### Calculated Fermi velocity, mean nearest-neighbour distance, density and density of states near the Fermi level of crystals of three elements

The Fermi velocity, mean nearest-neighbour distance, density and density of states near the Fermi level were calculated for 9 crystals of three elements. The method is r2SCAN. The program is GPAW 26.7.0.

| crystal | structure | mean Fermi velocity (×10⁵ m/s) | mean nearest-neighbour distance (Å) | density (g/cm³) | DOS within 0.2 eV of the Fermi level (states/eV per atom) |
|---|---|---|---|---|---|
| ZrZnCu2 | Heusler | 5.888 | 2.669 | 8.043 | 0.323 |
| MnPd2Sb | Heusler | 6.797 | 2.795 | 9.618 | 0.335 |
| CdAg2Pb | F-43m | 10.806 | 3.038 | 10.293 | 0.336 |
| PtGeO2 | R-3m | 4.098 | 2.038 | 10.184 | 0.438 |
| MgNiBi | half-Heusler | 6.923 | 2.684 | 8.141 | 0.475 |
| Al2CoAg | Heusler | 5.252 | 2.607 | 6.718 | 0.571 |
| Hf2GeC | Imm2 | 3.419 | 2.334 | 11.945 | 0.671 |
| Hf2SiC | Imm2 | 3.426 | 2.249 | 11.257 | 0.683 |
| TaNbAs2 | R-3m | 5.174 | 2.621 | 9.710 | 0.842 |

Crystals with a larger mean nearest-neighbour distance mostly have a higher Fermi velocity. The tendency does not hold for Hf2GeC and PtGeO2. The mean nearest-neighbour distance of Hf2GeC is larger (2.334 Å, against 2.038 Å for PtGeO2). Its Fermi velocity is lower (3.419 ×10⁵ m/s, against 4.098 ×10⁵ m/s). The largest value of the mean nearest-neighbour distance is 3.038 Å, for CdAg2Pb. The smallest is 2.038 Å, for PtGeO2.